Crystals that contain oxygen: effective electron mass, effective hole mass and band gap

Here we list effective electron mass, effective hole mass and band gap for 6 crystals that contain oxygen. The calculations used r2SCAN+rVV10 and were run in the unnamed plane-wave code. The crystal structures were relaxed with rVV10 before these calculations. Unlike the other values, the mean atomic mass does not come from the calculations. It is fixed by the formula.

| crystal | electron mass (mₑ) | hole mass (mₑ) | mean atomic mass (u) | band gap (eV) |
|---|---|---|---|---|
| GePbO2 (P4/nmm) | 0.4 | 1.533 | 77.96 | 1.491 |
| Ge3Sn5O8 (Cm) | 0.4 | 1.786 | 58.71 | 1.915 |
| ZnGeO2 (Pmma) | 0.5 | 0.940 | 42.50 | 0.321 |
| WMo3O12 (Pm) | 1.0 | 1.740 | 41.48 | 1.703 |
| LiCoH4O4 (P-1) | 1.1 | 5.077 | 13.39 | 1.953 |
| Cr3WO12 (Pm) | 1.9 | 2.303 | 33.24 | 1.325 |

Among these crystals, the effective hole mass of LiCoH4O4 is largest, at 5.077 mₑ. The effective hole mass of ZnGeO2 is smallest, at 0.940 mₑ. Crystals with a higher mean atomic mass mostly have a smaller effective hole mass. There are exceptions. One exception is GePbO2. It has a higher mean atomic mass than ZnGeO2 (77.96 u against 42.50 u), but its effective hole mass is larger (1.533 mₑ against 0.940 mₑ).